Calculated effective electron mass and minimum optical phonon frequency for crystals of three elements

I ran GFN1-xTB calculations in tblite 0.8.0 on 8 crystals of three elements, and the table below collects their effective electron mass and minimum optical phonon frequency.

| crystal | electron mass (mₑ) | min. optical phonon at Γ (cm⁻¹) |
|---|---|---|
| Ag5Br4F (I4/mmm) | 0.873 | -48 |
| Cu2BrCl (P3m1) | 0.378 | 22 |
| NaAg4I5 (C2/m) | 0.261 | 35 |
| NaAg3Cl4 (P-43m) | 1.105 | 36 |
| Si5Ge6Sn (C2) | 0.338 | 56 |
| Si4Ge5Sn (I-4) | 0.319 | 72 |
| Si4GeC5 (I-4m2) | 0.424 | 162 |
| AlB4N5 (R3m) | 2.516 | 163 |

The highest minimum optical phonon frequency in the table belongs to AlB4N5, at 163 cm⁻¹, and the lowest to Ag5Br4F, at -48 cm⁻¹. There is no evident trend connecting the minimum optical phonon frequency with the effective electron mass in these data. Reading the table: frequencies below zero stand for imaginary modes, and a structure with such a mode is not stable in this form.